The table lists the volume per atom, Fermi velocity and maximum zone-centre phonon frequency without LO shift of 6 crystals that contain nickel. All values were calculated with PBEsol in VASP.

| crystal | volume per atom (Å³) | mean Fermi velocity (×10⁵ m/s) | max. phonon at Γ, no LO shift (cm⁻¹) |
|---|---|---|---|
| Ni2AuSi (Heusler) | 12.4 | 6.6 | 225.6 |
| ZnGaNi2 (P4/mmm) | 11.7 | 5.3 | 234.2 |
| InNiAu2 (Pmmm) | 16.1 | 5.0 | 174.8 |
| NiAg2 (I4/mmm) | 14.5 | 4.6 | 217.9 |
| MnFeCoNi (P4mm) | 10.3 | 2.6 | 292.5 |
| HoNiSb (half-Heusler) | 20.5 | 0.7 | 168.8 |

The ranking by volume per atom is the exact reverse of the ranking by maximum zone-centre phonon frequency without LO shift.